# Calculated density of states near the Fermi level and mean nearest-neighbour distance of crystals of two elements

This table lists the density of states near the Fermi level and mean nearest-neighbour distance of 16 crystals of two elements, which I calculated with MS0 in VASP 6.6.1. Note on the mean atomic mass: it is derived from the formula, not from the calculations.

<table>
<tr><th>crystal</th><th>DOS within 0.2 eV of the Fermi level (states/eV per atom)</th><th>mean nearest-neighbour distance (Å)</th><th>mean atomic mass (u)</th></tr>
<tr><td>RuMo (CsCl type)</td><td>1.312</td><td>2.6807</td><td>98.5</td></tr>
<tr><td>ZrS (zinc blende)</td><td>1.085</td><td>2.4873</td><td>61.6</td></tr>
<tr><td>IrRu3 (P6_3/mmc)</td><td>0.811</td><td>2.6412</td><td>123.9</td></tr>
<tr><td>TiMo3 (Fm-3m)</td><td>0.773</td><td>2.7216</td><td>83.9</td></tr>
<tr><td>Lu2C (R-3m)</td><td>0.600</td><td>2.4017</td><td>120.7</td></tr>
<tr><td>VMo3 (Fm-3m)</td><td>0.537</td><td>2.6890</td><td>84.7</td></tr>
<tr><td>TaCo3 (Cu3Au type)</td><td>0.535</td><td>2.5343</td><td>89.4</td></tr>
<tr><td>BaSi2 (P6/mmm)</td><td>0.507</td><td>2.7318</td><td>64.5</td></tr>
<tr><td>Zr2N (Pnnm)</td><td>0.464</td><td>2.2661</td><td>65.5</td></tr>
<tr><td>ZrO (rock salt)</td><td>0.457</td><td>2.2899</td><td>53.6</td></tr>
<tr><td>Hf2N (Pnnm)</td><td>0.435</td><td>2.2214</td><td>123.7</td></tr>
<tr><td>NbRh3 (Cu3Au type)</td><td>0.429</td><td>2.7254</td><td>100.4</td></tr>
<tr><td>ZrS (NiAs type)</td><td>0.354</td><td>2.6434</td><td>61.6</td></tr>
<tr><td>BaSi2 (C2/m)</td><td>0.320</td><td>2.7447</td><td>64.5</td></tr>
<tr><td>ZrC (rock salt)</td><td>0.135</td><td>2.3537</td><td>51.6</td></tr>
<tr><td>WSi2 (I4/mmm)</td><td>0.078</td><td>2.5953</td><td>80.0</td></tr>
</table>

I could not find a clear link between the mean nearest-neighbour distance and the density of states near the Fermi level in these data. The mean nearest-neighbour distance ranges from 2.2214 Å for Hf2N up to 2.7447 Å for BaSi2 (C2/m).